# Minimum direct gap and mean nearest-neighbour distance of crystals that contain zinc

For 13 crystals that contain zinc, minimum direct gap and mean nearest-neighbour distance were calculated with PBEsol+D3 using GPAW 26.7.0. The results are given below.

| crystal | structure | minimum direct gap (eV) | mean nearest-neighbour distance (Å) |
|---|---|---|---|
| ZnCdSe2 | P-4m2 | 0.82 | 2.47 |
| ZnBeSn2As4 | I-42m | 0.32 | 2.36 |
| ZnAlGaSe4 | I-4 | 1.90 | 2.40 |
| ZnCdTe2 | P3m1 | 0.84 | 2.65 |
| Zn4Te2SeS | P-42m | 0.99 | 2.42 |
| ZnCl2 | Pnnm | 3.29 | 2.39 |
| ZnSiAs2 | I-42d | 0.99 | 2.37 |
| ZnBeSi2As4 | I-42m | 0.60 | 2.27 |
| ZnTe | wurtzite | 1.46 | 2.60 |
| KZnP | P6_3/mmc | 0.97 | 2.68 |
| Zn2TeS | P3m1 | 0.29 | 2.38 |
| ZnAl2O4 | spinel | 4.00 | 1.92 |
| ZnAl2S4 | spinel | 2.37 | 2.32 |

Of all entries, KZnP has the largest mean nearest-neighbour distance, 2.68 Å, and ZnAl2O4 the smallest, 1.92 Å. No clear relation between minimum direct gap and mean nearest-neighbour distance is seen in this table.